In this example, VASP and rev-vdW-DF2 were used to calculate the minimum direct gap, electron affinity and ionisation energy for 8 films with (110) faces, and the results are collected in the table below. These calculations start from structures that had already been relaxed with PBEsol.

```
crystal      crystal structure                    film  minimum direct gap (eV)  electron affinity (eV)  ionisation energy (eV)
KH(110)              rock salt                  11.9 Å                    2.774                    1.34                    3.58
YAl2N3(110)             Cmc2_1                   5.0 Å                    1.500                    2.23                    3.73
Pb2TeS(110)             P4/mmm                   9.4 Å                    0.157                    4.26                    4.42
GaAs(110)          zinc blende                  16.1 Å                    0.743                    4.29                    5.03
Si(110)                diamond         5.8 Å, H-capped                    1.517                    3.52                    5.04
ZnSnP2(110)              I-42d                   8.0 Å                    1.074                    4.67                    5.31
GaP(110)                     –  10 Å, P at the surface                    1.651                    4.55                    5.47
ZnSe(110)          zinc blende                  17.9 Å                    1.532                    4.26                    5.79
```

Looking down the column, ZnSe(110) has the highest ionisation energy in the table (5.79 eV), while KH(110) has the lowest (3.58 eV). Next, compare ionisation energy and electron affinity. In this table, a higher ionisation energy usually goes along with a larger electron affinity. Not every pair follows it. Compare ZnSe(110) and ZnSnP2(110): the ionisation energy of ZnSe(110) is 5.79 eV, that of ZnSnP2(110) is 5.31 eV, but for the electron affinity we find 4.26 eV for ZnSe(110) and 4.67 eV for ZnSnP2(110), so the electron affinity of ZnSe(110) is smaller.